**Computed maximum atomic spin moment, formation energy and volume per atom of crystals that contain lithium**

Here you will find calculated values of the maximum atomic spin moment, formation energy and volume per atom for 9 crystals that contain lithium. The calculations were done with PBE+U in VASP. The column with the mean atomic mass is derived from the formula of each crystal rather than calculated.

| crystal | max. spin moment of an atom (μB) | mean atomic mass (u) | formation energy (eV/atom) | volume per atom (Å³) |
|---|---|---|---|---|
| Na3LiFe4O8 (C2/m) | 4.3 | 26.7 | -1.834 | 10.66 |
| LiFe3Co2O8 (R3m) | 4.2 | 30.0 | -1.617 | 10.43 |
| SrLiVO4 (Cmcm) | 0.0 | 29.9 | -2.778 | 14.76 |
| LiMnAgF6 (P-3) | 3.0 | 31.5 | -2.373 | 13.20 |
| LiNbVO4 (P4_322) | 2.6 | 30.7 | -2.687 | 11.81 |
| Li4In3FeO8 (C2/m) | 4.3 | 34.8 | -2.022 | 10.91 |
| Li6TiMn2F18 (P-3m1) | 3.0 | 20.0 | -3.067 | 10.86 |
| Li4CrNi3O8 (R-3m) | 2.2 | 24.0 | -1.752 | 8.82 |
| SrLiMn2F11 (I4/mcm) | 3.0 | 27.6 | -2.908 | 13.80 |

Looking at the formation energy and the volume per atom side by side, one tends to fall as the other rises. LiMnAgF6 and Li6TiMn2F18 go against this tendency. The formation energy of LiMnAgF6 (-2.373 eV/atom) is higher than that of Li6TiMn2F18 (-3.067 eV/atom), yet its volume per atom (13.20 Å³) is larger than the volume per atom of Li6TiMn2F18 (10.86 Å³). LiFe3Co2O8 has the highest formation energy in this set, -1.617 eV/atom, while Li6TiMn2F18 has the lowest, -3.067 eV/atom.